Crystals of three elements: effective electron mass and band gap

This entry covers 7 crystals of three elements. Their effective electron mass and band gap were calculated with PBE, using SIESTA. All calculations start from structures that had been relaxed with PBEsol. The mean atomic mass is not a calculated result. It follows from the formula.

```
crystal    structure  electron mass (mₑ)  band gap (eV)  mean atomic mass (u)
In2HgSe4        Aem2               0.076          0.451                106.59
Zn3BeO4         P3m1               0.250          1.491                 33.64
Al5Ga3N8          Cm               0.275          3.383                 28.51
Mg3BeO4         P3m1               0.379          3.976                 18.24
In2PO5           P-1               0.593          2.259                 42.58
Hf2GeO6         C222               0.639          4.359                 58.40
La4Hf3O12        R-3               1.473          4.254                 67.53
```

Where the effective electron mass is larger, the band gap is mostly larger too. In2PO5 and Al5Ga3N8 do not fit the tendency. The effective electron mass is 0.593 mₑ for In2PO5 and 0.275 mₑ for Al5Ga3N8. The band gap is 2.259 eV for In2PO5 and 3.383 eV for Al5Ga3N8, so the band gap of In2PO5 is smaller.